# Films that contain phosphorus: band gap, surface energy and electron affinity

Below are 14 films that contain phosphorus. For each one the table gives the band gap, surface energy and electron affinity, as calculated with PBEsol in VASP.

| crystal | crystal structure | film | band gap (eV) | surface energy (J/m²) | electron affinity (eV) |
|---|---|---|---|---|---|
| CdGeP2(11-20) | R3m | 4.0 Å | 1.26 | 0.360 | 4.4 |
| AlBP2(11-20) | P3m1 | 13.9 Å | 0.38 | 0.541 | 4.2 |
| Ga3As2P(11-20) | P3m1 | 3.9 Å | 1.60 | 0.590 | 3.7 |
| SrCd2SbP(11-20) | P3m1 | 6.8 Å | 0.44 | 0.604 | 3.7 |
| BaLiGaP2(100) | I-4m2 | 4.0 Å | 0.87 | 0.629 | 2.7 |
| AlInP2(010) | Cm | 4.0 Å | 2.07 | 0.641 | 3.7 |
| BaZn2P2(101) | I4/mmm | 7.6 Å | 0.65 | 0.719 | 3.9 |
| ScAlAsP(100) | Pmn2_1 | 6.1 Å | 0.82 | 0.764 | 3.9 |
| Al5SbAs2P2(010) | Imm2 | 8.1 Å | 0.55 | 0.786 | 4.4 |
| Al5As4P(010) | Cm | 8.0 Å | 1.09 | 0.827 | 4.4 |
| AlIn2P3(100) | I-4m2 | 6.1 Å | 0.44 | 0.830 | 4.9 |
| Ga2InP3(010) | Imm2 | 5.9 Å | 0.15 | 0.863 | 5.2 |
| Al3In2P5(100) | Imm2 | 6.0 Å | 0.48 | 0.912 | 5.0 |
| AlGa4P5(11-20) | R3m | 5.8 Å | 0.33 | 0.956 | 5.1 |

At the top end of the surface energy range sits AlGa4P5(11-20) with 0.956 J/m², and at the bottom end sits CdGeP2(11-20) with 0.360 J/m². Crystals with a larger electron affinity tend to have a higher surface energy as well, though there are exceptions. Counterexample: CdGeP2(11-20), electron affinity 4.4 eV, surface energy 0.360 J/m², against AlInP2(010), electron affinity 3.7 eV, surface energy 0.641 J/m². The electron affinity is larger for CdGeP2(11-20), the surface energy lower. A mean surface energy of 0.782 J/m² applies to the 8 crystals that contain aluminium, against 0.627 J/m² for all other entries.